Elastic constant C11, Poisson's ratio and density in a set of crystals of space group P3m1

I used UPET 0.3.1 with PET-MAD-S 1.6 to calculate the elastic constant C11, Poisson's ratio and density of 11 crystals of space group P3m1, and the table lists the results.

| crystal | C11 (GPa) | Poisson's ratio | density (g/cm³) |
|---|---|---|---|
| CdSiSb2 | 61.89 | 0.36 | 5.13 |
| Hg6SeS5 | 70.16 | 0.39 | 7.47 |
| Cd4TeS3 | 75.41 | 0.37 | 5.08 |
| InBSb2 | 77.49 | 0.28 | 6.00 |
| Zn6TeSe3S2 | 102.52 | 0.29 | 5.03 |
| GaIn2As2P | 104.24 | 0.28 | 5.18 |
| Al3CuPt | 227.41 | 0.23 | 7.33 |
| CuAgIrRu | 377.19 | 0.30 | 13.55 |
| Si5PbC6 | 392.63 | 0.20 | 5.01 |
| Ti3Mo3C2N4 | 455.36 | 0.25 | 6.99 |
| Nb2Mo2CN3 | 468.74 | 0.22 | 8.47 |

As a tendency, the elastic constant C11 and the Poisson's ratio run in opposite directions: the crystals whose elastic constant C11 is higher mostly have a Poisson's ratio that is lower. CuAgIrRu does not fit this tendency: its elastic constant C11 is higher than that of InBSb2 (377.19 GPa against 77.49 GPa), yet its Poisson's ratio is higher (0.30 against 0.28).

The mean elastic constant C11 is 438.91 GPa for the 3 crystals that contain carbon and 137.04 GPa for the others. The elastic constant C11 is highest for Nb2Mo2CN3 and lowest for CdSiSb2, with values of 468.74 GPa and 61.89 GPa.